I calculated the lattice parameter a, bulk modulus and Young's modulus of 15 crystals of space group Pmmm that contain nitrogen with MACE-MPA-0 in MACE. The results are in the table.

```
crystal,a (Å),bulk modulus (GPa),Young's modulus (GPa)
Y2InN3,3.436,150.0,239.81
Y3ScIn2N6,3.391,154.9,253.24
YSc2InN4,3.311,179.4,296.26
YSc3In2N6,3.292,178.0,288.36
Zr4CN3,3.287,250.7,389.53
YSc5N6,3.242,181.0,355.58
AlIn3N4,3.202,187.8,263.87
Zr2TiNbN4,3.158,270.4,301.92
Sc3AlN4,3.121,214.2,360.91
HfTi3C2N2,3.100,280.5,484.97
HfTi2CrN4,3.076,208.4,262.92
Ti3NbN4,3.022,262.4,361.00
Ti4CN3,3.018,271.1,469.27
Ti3MoN4,3.015,287.2,320.82
V4CN3,2.921,304.3,332.25
```

On the whole, the Young's modulus is higher where the bulk modulus is higher. Ti3MoN4 and Zr4CN3 go against this. The bulk modulus of Ti3MoN4 is higher (287.2 GPa against 250.7 GPa), but its Young's modulus is lower (320.82 GPa against 389.53 GPa). Averaged over the 4 crystals that contain carbon, the Young's modulus is 419.00 GPa, against 300.43 GPa for the rest. The bulk modulus of Zr2TiNbN4 is 270.4 GPa, that of Ti4CN3 271.1 GPa, almost equal. Their Young's moduli differ clearly, 301.92 GPa against 469.27 GPa.